## Calculated band gap, mean nearest-neighbour distance and density for crystals of space group Cmm2 that contain oxygen

With PBEsol in VASP, we calculate the band gap, mean nearest-neighbour distance and density of 9 crystals of space group Cmm2 that contain oxygen and list them below. We obtain the mean atomic mass from the formula alone, not from the calculations.

```
crystal    band gap (eV)  mean atomic mass (u)  mean nearest-neighbour distance (Å)  density (g/cm³)
Ir2RuWO8             0.0                 66.45                               1.9521             10.2
HfSiSn2O8            2.0                 47.67                               1.9089              7.1
Nb2GeSnO8            0.0                 42.10                               1.9965              5.8
ZrWGe2O8             0.0                 45.69                               1.9427              7.0
TiSiSn2O8            1.9                 36.78                               1.8858              5.8
TaVRu2O8             0.0                 46.84                               1.9222              7.5
NaSn2BiO6            1.3                 56.54                               2.0873              7.0
Ti2GeSnO8            1.6                 34.59                               1.9317              5.4
ZrSiSn2O8            2.0                 40.39                               1.9106              6.0
```

The density is highest for Ir2RuWO8 and lowest for Ti2GeSnO8: 10.2 g/cm³ against 5.4 g/cm³. Crystals with a higher mean atomic mass mostly have a higher density as well. Compare NaSn2BiO6 and TaVRu2O8. The mean atomic mass of NaSn2BiO6 is higher, 56.54 u against 46.84 u, but its density is lower: 7.0 g/cm³ against 7.5 g/cm³. The volume per atom explains the result. For NaSn2BiO6 it is 13.42 Å³, for TaVRu2O8 only 10.43 Å³. Since density is the mean atomic mass divided by this volume, NaSn2BiO6 ends up less dense even though its atoms weigh more. On average, the density is 6.2 g/cm³ for the 6 crystals that contain tin and 8.2 g/cm³ for the others. We follow one element down its group in TiSiSn2O8 5.8 g/cm³, ZrSiSn2O8 6.0 g/cm³, HfSiSn2O8 7.1 g/cm³. The density rises at every step.